The table lists the mean nearest-neighbour distance and electron affinity of 14 sheets that contain antimony. All values were calculated with r2SCAN in GPAW.

```
crystal	mean nearest-neighbour distance (Å)	electron affinity (eV)
SbAsI6	2.907	4.0
GeSb2Te4	2.983	4.2
GeBiSbTe4	2.987	4.2
PbSb2Te4	3.088	4.2
BiSbTe3	3.061	4.3
BiSbTe2S	2.981	4.4
Bi2Sb2Te4SeS	2.966	4.4
BaSb2Te4	3.145	4.6
AgSbBr4	2.821	4.6
NaSbBr4	2.831	4.7
BiSbTeSe2	2.905	4.7
GeBiSbSe4	2.790	4.7
Ge2Sb2S5	2.675	4.8
BiSbSe3	2.863	4.9
```

Where the mean nearest-neighbour distance is larger, the electron affinity is usually smaller. The trend does not hold for BaSb2Te4 relative to SbAsI6. The mean nearest-neighbour distance is larger for BaSb2Te4 (3.145 Å) than for SbAsI6 (2.907 Å). The electron affinity of BaSb2Te4 (4.6 eV) is nonetheless larger than that of SbAsI6 (4.0 eV).